### Summary of volume per atom and band gap for crystals of space group P-43m that contain fluorine

The table below lists the volume per atom and band gap of 9 crystals of space group P-43m that contain fluorine, as calculated with PBEsol in Quantum ESPRESSO.

| crystal | volume per atom (Å³) | band gap (eV) |
|---|---|---|
| TiInF4 | 21.981 | 0.0 |
| CrInF4 | 20.328 | 0.0 |
| InCoF4 | 16.891 | 0.0 |
| AlCuF4 | 13.592 | 0.4 |
| LiPF4 | 13.561 | 3.3 |
| Sr4Cl7F | 26.145 | 4.9 |
| LiGaF4 | 12.603 | 5.6 |
| LiAlF4 | 11.877 | 7.0 |
| LiBF4 | 9.957 | 8.5 |

In general, crystals with a larger volume per atom have a smaller band gap, although the relation is not strict. The tendency is not followed by Sr4Cl7F and InCoF4. Here Sr4Cl7F has the larger volume per atom, 26.145 Å³ compared with 16.891 Å³, while its band gap of 4.9 eV is larger than the value of 0.0 eV for InCoF4. The 4 crystals that contain lithium have a mean volume per atom of 12.000 Å³, compared with 19.787 Å³ for the remaining crystals. The largest volume per atom in the table belongs to Sr4Cl7F (26.145 Å³). The smallest belongs to LiBF4 (9.957 Å³).